### Data set of maximum gap near the Fermi level and change in volume per atom for magnesium-doped crystals

The table below contains 19 magnesium-doped crystals. For each of them it gives the maximum gap near the Fermi level and change in volume per atom, which were calculated with PBEsol using VASP.

```json
[
  {"crystal": "Y2CoAgSb2", "crystal structure": "R3m", "defect": "Mg-doped, cell of 24 atoms", "max. gap near the Fermi level (eV)": 0.26, "change in volume (%)": 1.062},
  {"crystal": "SrTiO3", "crystal structure": "cubic perovskite", "defect": "Mg-doped, cell of 35 atoms", "max. gap near the Fermi level (eV)": 1.84, "change in volume (%)": -1.016},
  {"crystal": "Al5GaSb6", "crystal structure": "Pm", "defect": "Mg-doped, cell of 24 atoms", "max. gap near the Fermi level (eV)": 0.62, "change in volume (%)": 0.954},
  {"crystal": "ZnO", "crystal structure": "wurtzite", "defect": "Mg-doped, cell of 36 atoms", "max. gap near the Fermi level (eV)": 0.81, "change in volume (%)": 0.013},
  {"crystal": "ZnGeN2", "crystal structure": "R-3m", "defect": "Mg-doped, cell of 28 atoms", "max. gap near the Fermi level (eV)": 0.92, "change in volume (%)": -0.044},
  {"crystal": "GaN", "crystal structure": "Cmc2_1", "defect": "Mg-doped, −1.2% biaxial strain in the (11-20) plane, cell of 32 atoms", "max. gap near the Fermi level (eV)": 2.04, "change in volume (%)": 0.583},
  {"crystal": "CdGeP2", "crystal structure": "I-42d", "defect": "Mg-doped, cell of 32 atoms", "max. gap near the Fermi level (eV)": 0.94, "change in volume (%)": -0.166},
  {"crystal": "GaAlP2", "crystal structure": "P-4m2", "defect": "Mg-doped, cell of 32 atoms", "max. gap near the Fermi level (eV)": 1.48, "change in volume (%)": 1.080},
  {"crystal": "Na2Zn2S3", "crystal structure": "P2_1/c", "defect": "Mg-doped, cell of 28 atoms", "max. gap near the Fermi level (eV)": 1.88, "change in volume (%)": 0.282},
  {"crystal": "CsRbInAgBr6", "crystal structure": "F-43m", "defect": "Mg-doped, cell of 40 atoms", "max. gap near the Fermi level (eV)": 0.40, "change in volume (%)": 0.492},
  {"crystal": "Al2AsP", "crystal structure": "R3m", "defect": "Mg-doped, cell of 28 atoms", "max. gap near the Fermi level (eV)": 1.32, "change in volume (%)": 1.131},
  {"crystal": "Li3N", "crystal structure": "P6/mmm", "defect": "Mg-doped, +1% biaxial strain in the (0001) plane, cell of 32 atoms", "max. gap near the Fermi level (eV)": 0.70, "change in volume (%)": 1.153},
  {"crystal": "LaYAl2O6", "crystal structure": "R32", "defect": "Mg-doped, cell of 40 atoms", "max. gap near the Fermi level (eV)": 4.61, "change in volume (%)": 1.638},
  {"crystal": "Sc2InN3", "crystal structure": "P-3m1", "defect": "Mg-doped, cell of 36 atoms", "max. gap near the Fermi level (eV)": 0.84, "change in volume (%)": -0.948},
  {"crystal": "ScInN2", "crystal structure": "R-3m", "defect": "Mg-doped, −2% biaxial strain in the (0001) plane, cell of 28 atoms", "max. gap near the Fermi level (eV)": 1.74, "change in volume (%)": -0.442},
  {"crystal": "Al2Ga3InN6", "crystal structure": "P3m1", "defect": "Mg-doped, cell of 36 atoms", "max. gap near the Fermi level (eV)": 1.26, "change in volume (%)": 1.280},
  {"crystal": "NaLiTa2O6", "crystal structure": "R3", "defect": "Mg-doped, cell of 40 atoms", "max. gap near the Fermi level (eV)": 3.20, "change in volume (%)": 0.239},
  {"crystal": "NaH", "crystal structure": "rock salt", "defect": "Mg-doped, cell of 32 atoms", "max. gap near the Fermi level (eV)": 2.93, "change in volume (%)": -0.037},
  {"crystal": "NaLiTaNbO6", "crystal structure": "R3", "defect": "Mg-doped, cell of 40 atoms", "max. gap near the Fermi level (eV)": 2.88, "change in volume (%)": -0.117}
]
```

Knowing the maximum gap near the Fermi level of a crystal in this set does not tell you much about its change in volume per atom. The maximum gap near the Fermi level ranges from 0.26 eV for Mg-doped Y2CoAgSb2 to 4.61 eV for Mg-doped LaYAl2O6. The 5 crystals that contain oxygen have a mean maximum gap near the Fermi level of 2.67 eV, and the others one of 1.24 eV.